In VASP, with PBE+U, the band gap on the k-point mesh, formation energy, maximum atomic spin moment and volume per atom were calculated for 11 crystals that contain lead, and the table reports the results. A gap below 0.1 eV counts as zero.

```json
[
  {"crystal": "CrPb2O4", "structure": "I4_1/acd", "gap on the k-point mesh (eV)": 0.00, "formation energy (eV/atom)": -1.671, "max. spin moment of an atom (μB)": 2.67, "volume per atom (Å³)": 14.27},
  {"crystal": "Eu2Rh3Pb5", "structure": "Cmc2_1", "gap on the k-point mesh (eV)": 0.00, "formation energy (eV/atom)": -0.304, "max. spin moment of an atom (μB)": 6.74, "volume per atom (Å³)": 24.67},
  {"crystal": "Mn3Ni4PbO12", "structure": "Im-3", "gap on the k-point mesh (eV)": 0.00, "formation energy (eV/atom)": -1.361, "max. spin moment of an atom (μB)": 3.89, "volume per atom (Å³)": 10.22},
  {"crystal": "LiCrPbF6", "structure": "P-31c", "gap on the k-point mesh (eV)": 3.73, "formation energy (eV/atom)": -3.005, "max. spin moment of an atom (μB)": 2.91, "volume per atom (Å³)": 14.36},
  {"crystal": "Ni2Pb3O8", "structure": "C2", "gap on the k-point mesh (eV)": 0.00, "formation energy (eV/atom)": -1.111, "max. spin moment of an atom (μB)": 1.76, "volume per atom (Å³)": 13.14},
  {"crystal": "Gd2Ir3Pb5", "structure": "Cmc2_1", "gap on the k-point mesh (eV)": 0.00, "formation energy (eV/atom)": -0.212, "max. spin moment of an atom (μB)": 6.93, "volume per atom (Å³)": 23.73},
  {"crystal": "La3FePbO8", "structure": "Cmcm", "gap on the k-point mesh (eV)": 0.54, "formation energy (eV/atom)": -2.851, "max. spin moment of an atom (μB)": 4.17, "volume per atom (Å³)": 15.73},
  {"crystal": "LiEuPb", "structure": "P6_3mc", "gap on the k-point mesh (eV)": 0.00, "formation energy (eV/atom)": -0.437, "max. spin moment of an atom (μB)": 6.77, "volume per atom (Å³)": 28.95},
  {"crystal": "Eu2Au2Pb", "structure": "P4/mbm", "gap on the k-point mesh (eV)": 0.00, "formation energy (eV/atom)": -0.691, "max. spin moment of an atom (μB)": 6.75, "volume per atom (Å³)": 28.34},
  {"crystal": "Ni3PbTeO8", "structure": "Fdd2", "gap on the k-point mesh (eV)": 0.13, "formation energy (eV/atom)": -1.165, "max. spin moment of an atom (μB)": 1.76, "volume per atom (Å³)": 13.56},
  {"crystal": "Ni2Sn2PbO8", "structure": "R-3m", "gap on the k-point mesh (eV)": 0.00, "formation energy (eV/atom)": -1.208, "max. spin moment of an atom (μB)": 1.80, "volume per atom (Å³)": 13.51}
]
```

Where the volume per atom is larger, the maximum atomic spin moment is usually larger too. An exception is Ni3PbTeO8 against Mn3Ni4PbO12: Ni3PbTeO8 has the larger volume per atom of the two (13.56 Å³ against 10.22 Å³), yet its maximum atomic spin moment of 1.76 μB is smaller than that of Mn3Ni4PbO12 (3.89 μB). Also at odds with the tendency are Eu2Au2Pb and Gd2Ir3Pb5. With 28.34 Å³ against 23.73 Å³, Eu2Au2Pb has the larger volume per atom, while its maximum atomic spin moment is smaller (6.75 μB compared with 6.93 μB for Gd2Ir3Pb5). The volume per atom ranges from 10.22 Å³ for Mn3Ni4PbO12 to 28.95 Å³ for LiEuPb. Of the entries, 3 contain europium, and their mean volume per atom is 27.32 Å³, compared with 14.81 Å³ for the remaining crystals.